**Point defects in crystals that contain aluminium: maximum atomic spin moment and maximum gap near the Fermi level**

Here are 8 point defects in crystals that contain aluminium with their maximum atomic spin moment and maximum gap near the Fermi level. These values come from PBE+D3(BJ) calculations run in GPAW 26.7.0. Before these calculations, the structures had been relaxed with a different method, PBE.

\begin{tabular}{lrrrr}
\hline
crystal & crystal structure & defect & max. spin moment of an atom (μB) & max. gap near the Fermi level (eV) \\
\hline
AlInO3 & P6\_3/mmc & Al vacancy, cell of 29 atoms & 0.342 & 2.1 \\
GaAlN2 & P3m1 & Ga vacancy, cell of 35 atoms & 0.228 & 2.0 \\
Al2Ga3InN6 & P3m1 & N interstitial, cell of 37 atoms & 0.223 & 0.4 \\
Al5GaN6 & Cm & 8.33\% C & 0.172 & 2.9 \\
AlGa5N6 & P31m & Al interstitial, cell of 37 atoms & 0.136 & 1.1 \\
AlGaO3 & C2/m & 25\% Zn & 0.129 & 2.8 \\
Al2SeS & – & Br-doped, sheet, cell of 36 atoms & 0.014 & 1.8 \\
Al5GaAsP5 & Pmm2 & P-on-Al antisite (next to 1 As and 3 P), cell of 24 atoms & 0.000 & 0.5 \\
\hline
\end{tabular}

If you sort by maximum atomic spin moment, the Al vacancy in AlInO3 comes out on top with 0.342 μB and the P-on-Al antisite in Al5GaAsP5 at the bottom with 0.000 μB. Sorting by maximum atomic spin moment doesn't put the maximum gap near the Fermi level values in any recognisable order for this table.